The elastic constant C13 and mean nearest-neighbour distance of 7 crystals that contain molybdenum are listed in the table below. All values were calculated at the PET-OMat-S level with UPET 0.3.1.

| crystal | structure | C13 (GPa) | mean nearest-neighbour distance (Å) |
|---|---|---|---|
| Pt2IrMo3Si3 | P3m1 | 143.98 | 2.51 |
| Ti3MoGe2 | P-3m1 | 64.97 | 2.62 |
| TiMo2N3 | P-6m2 | 189.64 | 2.16 |
| Al2Mo | I4/mmm | 99.96 | 2.69 |
| TaWMoP3 | R3 | 153.81 | 2.48 |
| MoSiGe | P4/nmm | 79.18 | 2.62 |
| Ba2CuMoSe6 | I4/m | 25.50 | 2.68 |

A tendency for the elastic constant C13 to be lower in crystals whose mean nearest-neighbour distance is larger can be seen in the table. A deviation is observed for Al2Mo compared with Ti3MoGe2. Its mean nearest-neighbour distance is larger (2.69 Å against 2.62 Å), but its elastic constant C13 (99.96 GPa) is higher than that of Ti3MoGe2 (64.97 GPa). Although Al2Mo and Ba2CuMoSe6 have nearly equal values of the mean nearest-neighbour distance, 2.69 Å and 2.68 Å, the elastic constant C13 is 99.96 GPa for Al2Mo and 25.50 GPa for Ba2CuMoSe6. Of all entries, TiMo2N3 shows the highest elastic constant C13 (189.64 GPa) and Ba2CuMoSe6 the lowest (25.50 GPa).